Computed Debye temperature and Young's modulus of crystals that contain tungsten

Listed below are 10 crystals that contain tungsten together with their Debye temperature and Young's modulus. These quantities were computed with PBEsol, and the calculations were run in the unnamed code.

| crystal | structure | elastic Debye temperature (K) | Young's modulus (GPa) |
|---|---|---|---|
| Ru3WO8 | Immm | 515.5 | 248 |
| RbKW2O6 | Fm-3m | 587.8 | 335 |
| W3Mo2C5 | P-6m2 | 710.6 | 692 |
| YWO4 | Cmmm | 448.5 | 192 |
| Nb5WMo4 | P4/mmm | 378.2 | 231 |
| Ni4W | I4/m | 442.7 | 288 |
| TaW2N3 | R32 | 546.9 | 523 |
| PdW2B2 | Immm | 461.9 | 370 |
| WB3 | R-3m | 785.7 | 582 |
| WGeC2 | P3m1 | 457.6 | 248 |

The Young's modulus and the Debye temperature vary largely in the same direction: a higher Young's modulus usually coincides with a higher Debye temperature. One deviation concerns Ni4W and Ru3WO8. The Young's modulus is higher for Ni4W, at 288 GPa against 248 GPa, but the Debye temperature of Ni4W, 442.7 K, is lower than that of Ru3WO8, 515.5 K. Among the crystals in the table, WB3 has the highest Debye temperature, at 785.7 K, and Nb5WMo4 has the lowest Debye temperature, at 378.2 K.